**A table of mean nearest-neighbour distance and density for crystals that contain silver**

For this exercise we took 12 crystals that contain silver and calculated their mean nearest-neighbour distance and density with PBEsol, using the unnamed plane-wave code. The results are in the table. The column with the mean atomic mass was taken from the formulas, not from the calculations.

| crystal | mean nearest-neighbour distance (Å) | density (g/cm³) | mean atomic mass (u) |
|---|---|---|---|
| CoCu2Ag2Rh3 (P1) | 2.541 | 10.911 | 89 |
| Al8Ag3Au4Pt (P1) | 2.586 | 9.515 | 95 |
| Ag2F (CdI2 type) | 2.454 | 9.035 | 78 |
| Al2CdAg5 (Pmm2) | 2.804 | 8.799 | 88 |
| TaNbAg2O6 (R3) | 2.017 | 8.116 | 59 |
| LiAg2Sn (P4_2/mmc) | 2.772 | 7.974 | 85 |
| Eu6InAg (P-6m2) | 3.397 | 7.723 | 142 |
| Na4AgAu3Te2Se2 (Fmm2) | 2.881 | 7.303 | 100 |
| In4Ag4Se7S (R3m) | 2.737 | 7.172 | 92 |
| AlAg (P3m1) | 2.720 | 6.855 | 67 |
| InAgSe2 (P-4m2) | 2.602 | 5.796 | 95 |
| CuAgSi4As6 (Cm) | 2.354 | 4.782 | 61 |

The mean atomic mass and the mean nearest-neighbour distance tended to move together. Crystals whose mean atomic mass was higher mostly had a mean nearest-neighbour distance that was larger. Not all crystals followed this. Compared with LiAg2Sn, Al8Ag3Au4Pt had a higher mean atomic mass, 95 u against 85 u, and still a smaller mean nearest-neighbour distance, 2.586 Å against 2.772 Å. It is worth keeping in mind that these calculations said nothing about whether every crystal here can be made. Some are known only on paper.